## Volume per atom and electron–phonon coupling constant of crystals that contain nitrogen

The following table gathers 9 crystals that contain nitrogen, together with their volume per atom and electron–phonon coupling constant as calculated at the PBEsol level in the unnamed code.

```
crystal   structure  volume per atom (Å³)  electron–phonon coupling λ
Zr3N         P6_322                  17.7                         0.3
HfTiN        Pmn2_1                  13.6                         0.4
Ti4Al2CN      P-3m1                  13.2                         0.4
Ti2N       I4_1/amd                  12.3                         0.3
Zr4CN3         Cmmm                  12.0                         0.5
Ta2MoN3         P-6                  11.0                         0.7
HfMoN2         P312                  10.7                         0.6
ZrTiN2       P4/nmm                  10.7                         1.1
ZrTi3N4        Pmmm                  10.0                         0.7
```

Crystals with a larger electron–phonon coupling constant tend to have a smaller volume per atom. Not every pair follows the trend. Compare HfTiN and Ti2N: the electron–phonon coupling constant is 0.4 for HfTiN and 0.3 for Ti2N, while the volume per atom is 13.6 Å³ and 12.3 Å³, so here the volume per atom is larger for the crystal whose electron–phonon coupling constant is larger.